Table of maximum shift of a host atom and outward shift of the neighbours for point defects in crystals that contain indium

This table holds calculated values of the maximum shift of a host atom and outward shift of the neighbours for 13 point defects in crystals that contain indium. The calculations were done in VASP at the PBEsol level.

```
crystal	crystal structure	defect	max. shift of a host atom (Å)	mean outward shift of neighbours (Å)
Al2InP3	Imm2	Al-on-In antisite, cell of 30 atoms	0.14	-0.1
ZrHf6InN8	Fm-3m	Zr-on-Hf antisite, cell of 32 atoms	0.03	0.0
GaIn2Te3	P-3m1	Te-on-In antisite, cell of 24 atoms	0.07	0.1
AlGaInSb3	P3m1	Sb vacancy (next to 3 Al and 1 Ga), cell of 23 atoms	1.09	-0.3
Y2Sc2InN5	R-3m	Sc vacancy, cell of 29 atoms	0.19	0.2
YScIn2N4	Pmm2	N vacancy (site 1 of 4), cell of 31 atoms	0.11	0.0
AlGaIn2N4	P3m1	In-on-Ga antisite, cell of 32 atoms	0.18	0.1
In2SbAs	P3m1	Sb-on-In antisite (next to 1 As and 3 Sb), cell of 36 atoms	0.21	0.1
YIn3	Cu3Au type	Y vacancy, cell of 31 atoms	0.10	-0.1
Li2InNi	F-43m	In-on-Li antisite (next to 4 In and 4 Li), cell of 32 atoms	0.13	0.1
In2Cu	antifluorite	In vacancy, cell of 23 atoms	0.10	0.0
ScInCu2O4	P-3m1	O vacancy (site 1 of 2), cell of 31 atoms	0.32	-0.3
In4SbAsP2	R3m	Sb-on-In antisite (next to 1 P and 3 Sb), cell of 32 atoms	0.40	0.1
```

We find no clear connection between the maximum shift of a host atom and the outward shift of the neighbours in these crystals.